## Calculated band gap, density and mean nearest-neighbour distance of crystals of three elements

Using VASP 6.6.1 with r2SCAN+rVV10, I obtained band gap, density and mean nearest-neighbour distance for 11 crystals of three elements. These are listed in the table. I derived the mean atomic mass from each formula. It is not a calculated result.

```
crystal	band gap (eV)	density (g/cm³)	mean atomic mass (u)	mean nearest-neighbour distance (Å)
LaAlO3 (cubic perovskite)	4.0	6.6	42.8	2.044
ScBiO3 (R3c)	3.5	7.4	60.4	2.108
SiSnC2 (P-6m2)	0.7	4.2	42.7	1.945
AlIn2Sb3 (P3m1)	0.6	5.2	103.7	2.743
VBiC2 (P6_3mc)	0.2	6.8	71.0	2.019
CrCu2Se4 (P-42m)	0.2	5.3	70.7	2.292
Hg2SeS (P3m1)	0.0	7.7	128.1	2.587
CdHg4Te5 (I-4m2)	0.0	7.4	155.3	2.830
W3Mo5N8 (Cm)	0.0	11.7	71.5	2.154
TiWC (R3m)	0.0	10.8	81.2	2.104
In2Bi3Sb (P-6m2)	0.0	9.0	163.1	3.216
```

Sorting by mean atomic mass shows a tendency: the crystals with a higher mean atomic mass mostly have a larger mean nearest-neighbour distance. This does not hold for TiWC and CrCu2Se4. Although TiWC has the higher mean atomic mass (81.2 u against 70.7 u), its mean nearest-neighbour distance of 2.104 Å is smaller than that of CrCu2Se4, 2.292 Å. I find the largest mean nearest-neighbour distance for In2Bi3Sb (3.216 Å) and the smallest for SiSnC2 (1.945 Å).